This table contains 14 crystals of space group Cmmm. Their Young's modulus and minimum optical phonon frequency were not taken from experiment but calculated with MACE-MPA-0 in MACE.

```
crystal     Young's modulus (GPa)  min. optical phonon at Γ (cm⁻¹)
Re2SO9                     257.06                             -684
HfTiS4                      77.57                               64
HfTiN                      280.89                               63
GePbO4                     195.94                               93
LuWO4                      201.98                               84
NbW3                       331.94                               89
Ba3ZrSn2O9                 205.55                               76
FeNiBi2                     66.73                               27
Fe7NiPt8                   223.65                               57
Ni3Pd                      228.15                              100
IrSnO4                     218.26                               97
LiTa2AgS6                   52.29                             -169
Fe2CoCu                    165.30                              114
AlMo                       194.25                               93
```

The highest minimum optical phonon frequency in the table is found for Fe2CoCu (114 cm⁻¹), the lowest for Re2SO9 (-684 cm⁻¹). The minimum optical phonon frequency and the Young's modulus appear to be unrelated for the crystals listed here. A mean minimum optical phonon frequency of -263 cm⁻¹ is obtained for the 3 crystals that contain sulfur, compared with 81 cm⁻¹ for the others. HfTiS4 and HfTiN have nearly the same minimum optical phonon frequency (64 cm⁻¹ and 63 cm⁻¹), but clearly different values of the Young's modulus (77.57 GPa and 280.89 GPa). In the phonon table, imaginary frequencies are listed as negative values. A negative entry indicates that the structure is not stable in this form.